Listed are 15 films that contain zinc and their ionisation energy and band gap. The calculations used LDA and were carried out in GPAW 26.7.0. Relaxation of the structures was done earlier, using PBE.

```
crystal            crystal structure                     film  ionisation energy (eV)  band gap (eV)
CdZnS2(11-20)                    R3m                    6.0 Å                     6.2           1.90
ZnTe(110)                zinc blende                   10.9 Å                     5.4           1.44
ZnBe3O4(010)                    Amm2                    6.8 Å                     4.8           0.43
MgZnSeS(11-20)                  P3m1                   12.1 Å                     6.2           2.13
ZnBe3TeSe2S(010)                  Cm                    7.6 Å                     6.3           2.00
Ca2Zn2SeS3(11-20)               P3m1                    8.3 Å                     5.4           2.24
Na2ZnSnSb2(100)                    –   9 Å, Sn at the surface                     3.9           0.19
Zn2CdSe2S(010)                    Cm                    4.1 Å                     6.1           2.36
Zn3TeS2(10-10)                     –  10 Å, Te at the surface                     4.7           0.69
ZnSe(110)                zinc blende                    6.1 Å                     5.9           1.76
HgZnTe2(11-20)                   R3m                   11.3 Å                     5.3           0.73
ZnCdHgTe3(010)                  Imm2                    6.9 Å                     5.3           1.05
ZnS(10-10)                  wurtzite                   13.3 Å                     6.3           2.01
ZnHg2SeS2(11-20)                P3m1                    6.2 Å                     5.9           1.08
ZnBeO2(11-20)                   P3m1                    4.5 Å                     6.6           2.57
```

The band gap ranges from 0.19 eV for Na2ZnSnSb2(100) to 2.57 eV for ZnBeO2(11-20). There is a broad trend in the table. A higher ionisation energy tends to go with a larger band gap, though not in every case. Not every crystal fits. CdZnS2(11-20) has the higher ionisation energy (6.2 eV, against 5.4 eV for Ca2Zn2SeS3(11-20)) but the smaller band gap (1.90 eV, against 2.24 eV). Likewise, ZnBe3TeSe2S(010) has a higher ionisation energy than Zn2CdSe2S(010) (6.3 eV against 6.1 eV), while its band gap is smaller (2.00 eV against 2.36 eV). Crystals that contain selenium, 6 in all, average 1.93 eV in band gap, against 1.22 eV for the rest. Ca2Zn2SeS3(11-20) and ZnCdHgTe3(010) have nearly the same ionisation energy, 5.4 eV and 5.3 eV, but clearly different band gaps: 2.24 eV and 1.05 eV.